Runs in VASP with DD-r2SCANH gave the band gaps of the 17 crystals of three elements listed in the table. The calculations started from structures already relaxed with r2SCAN+rVV10. Unlike the other columns, the mean atomic mass followed directly from the formula.

| crystal | structure | mean atomic mass (u) | band gap (eV) |
|---|---|---|---|
| ZnH6C2 | P2_1/c | 10.6 | 7.10 |
| MgBeC4 | Cmmm | 13.6 | 3.94 |
| HCCl2 | P2_1/c | 21.0 | 8.74 |
| GaB2N3 | Amm2 | 22.2 | 5.27 |
| Ga2BN3 | Amm2 | 32.0 | 4.21 |
| Ga5BN6 | P-62m | 37.0 | 3.49 |
| SnHCl2 | P2_1/c | 47.7 | 5.70 |
| MgSn3O4 | Amm2 | 55.6 | 1.93 |
| ZnSn3O4 | Amm2 | 60.7 | 1.69 |
| Ge2SeS | Pmc2_1 | 64.1 | 1.61 |
| PbHCl2 | P2_1/c | 69.8 | 2.03 |
| GePb5O8 | P-1 | 88.3 | 3.63 |
| Ge3Te2Se | P3m1 | 92.0 | 0.65 |
| W3Te2S4 | P1 | 103.9 | 1.44 |
| W3Te4S2 | P1 | 125.1 | 1.33 |
| Pb2SeS | P4mm | 131.4 | 0.73 |
| W3Te5S | Cm | 135.7 | 1.27 |

The table showed a tendency for the mean atomic mass to be lower in crystals whose band gap was larger. Against this tendency, the mean atomic mass of SnHCl2 (47.7 u) was higher than that of MgBeC4 (13.6 u), even though SnHCl2 had the larger band gap (5.70 eV against 3.94 eV).

GePb5O8 and MgSn3O4 also went against the trend. GePb5O8 had the larger band gap of the two (3.63 eV against 1.93 eV), but its mean atomic mass was higher, at 88.3 u against 55.6 u for MgSn3O4. The mean band gap was 6.59 eV among the 3 crystals that contain carbon and 2.50 eV among the rest.